We computed mean nearest-neighbour distance and electron–phonon coupling constant with r2SCAN in the unnamed code for 13 crystals that contain tungsten, and the table gives the results.

| crystal | structure | mean nearest-neighbour distance (Å) | electron–phonon coupling λ |
|---|---|---|---|
| W3Mo2C5 | P-6m2 | 2.20 | 0.2 |
| HfW2 | cubic Laves | 2.84 | 0.2 |
| Ir3Ru3W2 | P-6m2 | 2.70 | 0.2 |
| Al5W | R-3c | 2.71 | 0.3 |
| WP | WC type | 2.46 | 0.3 |
| TaWMo2P4 | Pmm2 | 2.46 | 0.3 |
| W2Mo3 | I4/mmm | 2.73 | 0.4 |
| Ti2InW | P4/mmm | 2.78 | 0.4 |
| TaW | CsCl type | 2.79 | 0.5 |
| TaW2Ge6 | C222 | 2.63 | 0.5 |
| WMoC2 | P-3m1 | 2.20 | 0.5 |
| TaWC | R3m | 2.14 | 0.6 |
| Ti3W5 | Im-3m | 2.74 | 0.9 |

The largest mean nearest-neighbour distance in the table belongs to HfW2 (2.84 Å), the smallest to TaWC (2.14 Å). Sorting the table by mean nearest-neighbour distance does not bring the electron–phonon coupling constant into any clear order. The mean nearest-neighbour distance hardly separates W2Mo3 (2.73 Å) from Ti3W5 (2.74 Å), while the electron–phonon coupling constant does: 0.4 for W2Mo3, 0.9 for Ti3W5.